For 9 crystals of the Cu3Au type, the table gives the density and volume per atom as obtained from PBE calculations carried out with VASP.

| crystal | density (g/cm³) | volume per atom (Å³) |
|---|---|---|
| BO3 | 3.0 | 8.01 |
| Ru3Se | 11.0 | 14.47 |
| Os3Mo | 18.9 | 14.66 |
| Mg3B | 2.1 | 16.54 |
| BeSe3 | 5.4 | 18.75 |
| CaHf3 | 9.8 | 24.47 |
| OsBi3 | 13.3 | 25.48 |
| La3In | 6.8 | 32.61 |
| Ba3Ge | 4.9 | 40.90 |

Knowing the volume per atom of a crystal in this table tells us little about its density. We obtain the density by dividing the mean atomic mass by the volume per atom. Taking the mass in u and the volume in Å³, the quotient times 1.6605 is the density in g/cm³.

With 14.47 Å³ and 14.66 Å³, Ru3Se and Os3Mo are close in volume per atom, yet their density is 11.0 g/cm³ and 18.9 g/cm³ respectively. The largest volume per atom in the table belongs to Ba3Ge (40.90 Å³), the smallest to BO3 (8.01 Å³).